Results for films that contain sulfur: minimum direct gap and electron affinity

The 8 films that contain sulfur in the following table were each treated with PBEsol in PySCF 2.15.1, and the table shows the calculated minimum direct gap and electron affinity. Before these calculations, all structures were relaxed using r2SCAN.

\begin{tabular}{lrrrr}
\hline
crystal & crystal structure & film & minimum direct gap (eV) & electron affinity (eV) \\
\hline
Cd2SeS(10-10) & P6\_3mc & 11.0 Å & 0.89 & 4.7 \\
Li2S(110) & antifluorite & 4.0 Å & 3.64 & 1.9 \\
KInS2(11-20) & R-3m & 5.9 Å & 1.64 & 2.8 \\
SnPb4Se3S2(11-20) & R-3m & 8.5 Å & 0.94 & 3.5 \\
Zr2HfS6(10-10) & P-3m1 & 8.1 Å & 1.29 & 5.3 \\
ZnPbS2(11-20) & R3m & 3.9 Å & 1.95 & 3.3 \\
PtS(101) & P4\_2/mmc & 9.0 Å & 0.48 & 5.1 \\
Cd3Se2S(010) & Cmc2\_1 & 11.0 Å & 1.23 & 4.5 \\
\hline
\end{tabular}

There is a general tendency for the electron affinity to fall as the minimum direct gap rises: a larger minimum direct gap mostly goes with a smaller electron affinity. Compare Zr2HfS6(10-10) with Cd2SeS(10-10): Zr2HfS6(10-10) has the larger minimum direct gap (1.29 eV against 0.89 eV) but the larger electron affinity (5.3 eV against 4.7 eV).